**Calculated values of density of states near the Fermi level and work function for films that contain silicon**

In the table that follows, 12 films that contain silicon are listed together with their density of states near the Fermi level and work function. These values were not measured but calculated, with LDA in SIESTA. Before these calculations, the structures had been relaxed with a different method, PBEsol.

| crystal | crystal structure | film | DOS within 0.2 eV of the Fermi level (states/eV per atom) | work function (eV) |
|---|---|---|---|---|
| ZrSi(010) | Cmcm | 19.8 Å | 0.584 | 3.152 |
| CoNiIrSi6(11-20) | P3m1 | 5.8 Å | 0.433 | 4.925 |
| W2Si3Ge(010) | Cmmm | 11.9 Å | 0.495 | 4.531 |
| WSiO4(100) | Cmmm | 9.5 Å | 0.119 | 5.721 |
| WMoSi3Ge(010) | Amm2 | 9.1 Å | 0.471 | 4.410 |
| PdSi(001) | Pnma | 12.2 Å | 0.404 | 4.707 |
| NiPdSiGe(100) | Pmn2_1 | 5.2 Å | 0.420 | 4.629 |
| PtSi(001) | Pnma | 11.8 Å | 0.326 | 4.827 |
| NbSi2(0001) | P6_222 | 8.8 Å | 0.777 | 4.073 |
| TiPtSi2(100) | Pmn2_1 | 8.0 Å | 0.483 | 4.518 |
| NiPtSiGe(110) | P4mm | 7.0 Å | 0.323 | 4.922 |
| ZrCuSiP(100) | P4/nmm | 7.1 Å | 0.475 | 4.765 |

The work function and the density of states near the Fermi level largely ran against each other: a larger work function usually came with a lower density of states near the Fermi level. This did not hold for CoNiIrSi6(11-20) and PdSi(001). The work function of CoNiIrSi6(11-20) was larger (4.925 eV against 4.707 eV), while its density of states near the Fermi level was higher (0.433 states/eV per atom against 0.404 states/eV per atom). Among the crystals of the table, NbSi2(0001) had the highest density of states near the Fermi level, at 0.777 states/eV per atom, and WSiO4(100) the lowest, at 0.119 states/eV per atom.